# Change in volume per atom and distance to the site's neighbours of point defects in crystals that contain tellurium

The data set covers 11 point defects in crystals that contain tellurium. For each of them the table gives the change in volume per atom and distance to the site's neighbours, calculated with PBEsol in the unnamed plane-wave code.

| crystal | crystal structure | defect | change in volume (%) | mean distance to neighbours (Å) |
|---|---|---|---|---|
| CdCu2GeTe4 | I-42m | 12.5% Bi | 0.780 | 2.693 |
| SnTe | rock salt | Ge-doped, cell of 32 atoms | -2.296 | 2.910 |
| Ga3Te4 | I4_1/amd | Ge-doped, cell of 28 atoms | 0.465 | 2.891 |
| MnCdTeSe | Cm | Cl-doped, cell of 32 atoms | 0.409 | 2.746 |
| Mg2Zn2Hg3Te7 | Cm | 7.14% Sb | -0.329 | 2.699 |
| ZnHgTeSe | R3m | Cu-doped, cell of 28 atoms | -1.150 | 2.493 |
| GeTe | R3m | Re-doped, cell of 54 atoms | -1.719 | 2.717 |
| Pb8Te4Se3S | C2/m | 25% Bi | -0.515 | 3.186 |
| ZnAg2SiTe4 | I-4 | Sb-doped, cell of 40 atoms | -0.226 | 2.616 |
| Zr5Te4 | I4/m | Ti-doped, cell of 27 atoms | -0.932 | 2.910 |
| Mg2Cd2Te3Se | C2 | Al-doped, cell of 32 atoms | -0.010 | 2.651 |

The distance to the site's neighbours is largest for Pb8Te4Se3S with 25% Bi, at 3.186 Å, and smallest for Cu-doped ZnHgTeSe, at 2.493 Å. I could not find a clear link between the change in volume per atom and the distance to the site's neighbours in these data. Averaged over the 3 crystals that contain zinc, the distance to the site's neighbours is 2.603 Å. For the rest it is 2.838 Å.